# Computed minimum direct gap and mean nearest-neighbour distance for films with (100) faces

Below are 15 films with (100) faces. For each one the table gives the minimum direct gap and mean nearest-neighbour distance, as calculated with PBEsol in VASP 6.6.1.

| crystal | crystal structure | film | minimum direct gap (eV) | mean nearest-neighbour distance (Å) |
|---|---|---|---|---|
| SiO2(100) | P4_32_12 | 5.0 Å | 5.7 | 1.63 |
| RbC2N3(100) | – | 9 Å, N at the surface | 4.5 | 1.49 |
| TaAlO4(100) | C2/m | 17.4 Å | 3.8 | 1.86 |
| LaScO3(100) | Pnma | 8.7 Å | 3.6 | 2.11 |
| SrCaTi2O6(100) | I-42m | 8.1 Å | 2.5 | 1.98 |
| Zn2CdSeS2(100) | Imm2 | 3.9 Å | 2.3 | 2.30 |
| LiSbBr2F2(100) | Pmn2_1 | 5.9 Å | 2.3 | 2.17 |
| Ga2O3(100) | – | 12 Å, Ga at the surface | 2.2 | 1.87 |
| MgGeO3(100) | – | 11 Å, O at the surface | 2.0 | 1.87 |
| Al4GaAs5(100) | Imm2 | 4.0 Å | 1.8 | 2.40 |
| Zn4CdSe5(100) | I-4m2 | 6.1 Å | 1.7 | 2.43 |
| AlGa2As2P(100) | I-4m2 | 4.0 Å | 1.6 | 2.35 |
| KMgBi(100) | P4/nmm | 4.9 Å | 0.7 | 3.05 |
| NaZnSb(100) | P4/nmm | 4.4 Å | 0.5 | 2.76 |
| AlGa2As2N(100) | Imm2 | 3.7 Å | 0.4 | 2.13 |

The largest mean nearest-neighbour distance in the table belongs to KMgBi(100) (3.05 Å). The smallest mean nearest-neighbour distance belongs to RbC2N3(100) (1.49 Å). A larger mean nearest-neighbour distance mostly comes with a smaller minimum direct gap in this table, though not in every case. Exceptions exist. For Al4GaAs5(100), the mean nearest-neighbour distance is 2.40 Å and the minimum direct gap 1.8 eV, for AlGa2As2N(100) they are 2.13 Å and 0.4 eV, so the mean nearest-neighbour distance of Al4GaAs5(100) is larger while its minimum direct gap is larger. The mean nearest-neighbour distance of LaScO3(100) is 2.11 Å, almost the same as the 2.13 Å of AlGa2As2N(100). Their minimum direct gap values are clearly apart, though, at 3.6 eV and 0.4 eV.